Computed maximum shift of a host atom, defect formation energy and gap between filled and empty levels for oxygen interstitials

The following table holds 12 oxygen interstitials together with their maximum shift of a host atom, defect formation energy and gap between filled and empty levels, all calculated by me with LDA in CP2K.

```
crystal    crystal structure                                                                       defect  max. shift of a host atom (Å)  defect formation energy (eV)  gap between filled and empty levels (eV)
Ag2O                P4_2/nnm    O interstitial, +1.5% biaxial strain in the (001) plane, cell of 25 atoms                           0.49                         0.702                                     0.000
Ge                  P6_3/mmc   O interstitial, +1.2% biaxial strain in the (0001) plane, cell of 37 atoms                           0.41                        -1.922                                     0.000
C                       R-3m                                             O interstitial, cell of 33 atoms                           0.17                         2.066                                     0.274
Si                      R-3m      O interstitial, −2% biaxial strain in the (111) plane, cell of 33 atoms                           0.41                        -2.801                                     0.478
GaP              zinc blende                                             O interstitial, cell of 33 atoms                           0.47                        -1.409                                     1.264
Al4AsP3                I-42m    O interstitial, −0.5% biaxial strain in the (001) plane, cell of 41 atoms                           0.43                        -2.215                                     1.543
ZnAl2S4               spinel                                             O interstitial, cell of 29 atoms                           0.71                        -0.881                                     1.661
K3I2Cl                  C2/m  O interstitial, +2.4% biaxial strain in the (11-20) plane, cell of 25 atoms                           0.74                         0.474                                     1.958
SiGeSn2O8               Cmm2                                             O interstitial, cell of 25 atoms                           0.56                         2.479                                     1.993
Si3Ge3N8                  C2                                             O interstitial, cell of 29 atoms                           0.52                         0.956                                     2.901
GaAl3N4                 R-3m                                             O interstitial, cell of 33 atoms                           0.68                         1.415                                     3.031
Mg2H2O3                P-3m1                                             O interstitial, cell of 29 atoms                           1.08                         1.098                                     4.160
```

Crystals with a larger maximum shift of a host atom mostly have a larger gap between filled and empty levels as well. Not every pair follows this. For the O interstitial in ZnAl2S4 the maximum shift of a host atom is 0.71 Å and for the O interstitial in Si3Ge3N8 it is 0.52 Å, so the O interstitial in ZnAl2S4 has the larger maximum shift of a host atom, yet the gap between filled and empty levels of the O interstitial in ZnAl2S4, 1.661 eV, is smaller than that of the O interstitial in Si3Ge3N8, 2.901 eV. All defects here are neutral. Their energies refer to atoms exchanged with the pure elements.